**Effective hole mass and band gap of crystals that contain yttrium**

Listed below are the effective hole mass and band gap of 8 crystals that contain yttrium, as calculated with optB88-vdW in SIESTA 5.4.2. Before these calculations, the crystal structures had been relaxed with PBEsol. Mean atomic masses are derived from the formulas and do not come from the calculations.

```
crystal      structure  mean atomic mass (u)  hole mass (mₑ)  band gap (eV)
Y3Ga2InN6         P3m1                  50.4           0.660           0.98
Y2ScGaN4          R-3m                  43.6           0.588           0.60
Y3TaO7            Cmcm                  50.9           1.753           3.46
YScGaInN4          R3m                  46.8           0.614           0.98
Y2ScAl2GaN6         C2                  35.9           0.422           1.10
Y4AlN5            R-3m                  45.3           0.406           0.31
La2YAl3O9         Cmmm                  39.4           0.862           3.31
LuYAl2O6         P-3m1                  41.4           1.259           3.71
```

Of all entries, Y3TaO7 has the largest effective hole mass (1.753 mₑ) and Y4AlN5 the smallest (0.406 mₑ). A larger effective hole mass usually goes with a larger band gap in this table, with some exceptions. One exception is Y3Ga2InN6: its effective hole mass is larger than that of Y2ScAl2GaN6 (0.660 mₑ against 0.422 mₑ), yet its band gap is smaller, at 0.98 eV against 1.10 eV. Averaged over the 3 crystals that contain oxygen, the effective hole mass is 1.291 mₑ, against 0.538 mₑ for the rest.